For 10 crystals that contain germanium, the mean nearest-neighbour distance, maximum zone-centre phonon frequency without LO shift and minimum optical phonon frequency listed here come from calculations with SevenNet-l3i5, carried out in SevenNet 0.13.0.

| crystal | mean nearest-neighbour distance (Å) | max. phonon at Γ, no LO shift (cm⁻¹) | min. optical phonon at Γ (cm⁻¹) |
|---|---|---|---|
| SiGeSn2O8 (P3) | 1.7307 | 1044 | −79 |
| HfSi3Ge2C2 (Pm) | 2.0213 | 804 | 58 |
| ZrHfGe2O8 (Pmm2) | 2.0730 | 702 | −341 |
| ZrGeO4 (P-4m2) | 1.9750 | 702 | −87 |
| ZrGeO4 (P4/mmm) | 2.1477 | 656 | −326 |
| ZnCdGeSnO6 (R3) | 1.9985 | 612 | 100 |
| Ca6GeSnO2 (P4/mmm) | 2.5943 | 304 | 55 |
| FeCo3Ge (Cmcm) | 2.3593 | 301 | 62 |
| TaNb3Zn2Ge4Sb2 (I4mm) | 2.7292 | 296 | 40 |
| Al2Pd9Ge (P-3m1) | 2.7474 | 237 | −38 |

Of all the crystals listed, Al2Pd9Ge has the largest mean nearest-neighbour distance, namely 2.7474 Å, and SiGeSn2O8 the smallest, namely 1.7307 Å. The maximum zone-centre phonon frequency without LO shift and the mean nearest-neighbour distance tend to pull in opposite directions: where the maximum zone-centre phonon frequency without LO shift is higher, the mean nearest-neighbour distance is usually smaller. ZrHfGe2O8 and ZnCdGeSnO6 go against the tendency: ZrHfGe2O8 has the higher maximum zone-centre phonon frequency without LO shift of the two (702 cm⁻¹ against 612 cm⁻¹), while its mean nearest-neighbour distance is larger (2.0730 Å against 1.9985 Å).

A negative number in this table of phonon frequencies does not describe a real vibration at all. It stands for an imaginary frequency, and it shows that the structure is not stable in this arrangement.